For 11 crystals that contain tantalum, the density of states near the Fermi level and formation energy were calculated with PBEsol using SIESTA 5.4.2 and are given below. No calculation is involved in the mean atomic mass, which is given by the formula of each crystal.

| crystal | DOS within 0.2 eV of the Fermi level (states/eV per atom) | formation energy (eV/atom) | mean atomic mass (u) |
|---|---|---|---|
| Ti3Ta2 (P3m1) | 1.382 | 0.1315 | 101.1 |
| Zr2Ta3 (R-3m) | 1.630 | 0.1275 | 145.1 |
| HfTa3Si4 (Pmm2) | 0.420 | -0.3747 | 104.2 |
| ZrTiTaAl5 (P4/mmm) | 0.392 | -0.3792 | 56.9 |
| Ta3Si4As2 (C222) | 0.356 | -0.4021 | 89.4 |
| TaAlNiRu (P4mm) | 0.891 | -0.4400 | 91.9 |
| Ta2GaC (P6_3/mmc) | 0.379 | -0.6028 | 110.9 |
| Ta3VC4 (Pm-3m) | 0.417 | -0.6593 | 80.2 |
| Ta2NbC3 (I4/mmm) | 0.277 | -0.7197 | 81.8 |
| TaNbN2 (P4/mmm) | 0.391 | -1.3465 | 75.5 |
| HfTa3N4 (R-3m) | 0.355 | -1.4892 | 97.2 |

The formation energy ranges from -1.4892 eV/atom for HfTa3N4 to 0.1315 eV/atom for Ti3Ta2. A general tendency is observed for the density of states near the Fermi level and the formation energy to rise together. An exception is formed by Ta3VC4 and Ta3Si4As2: Ta3VC4 has the higher density of states near the Fermi level (0.417 states/eV per atom against 0.356 states/eV per atom), yet its formation energy is lower (-0.6593 eV/atom against -0.4021 eV/atom). ZrTiTaAl5 and TaNbN2 have nearly the same density of states near the Fermi level (0.392 states/eV per atom and 0.391 states/eV per atom), but clearly different values of formation energy (-0.3792 eV/atom and -1.3465 eV/atom).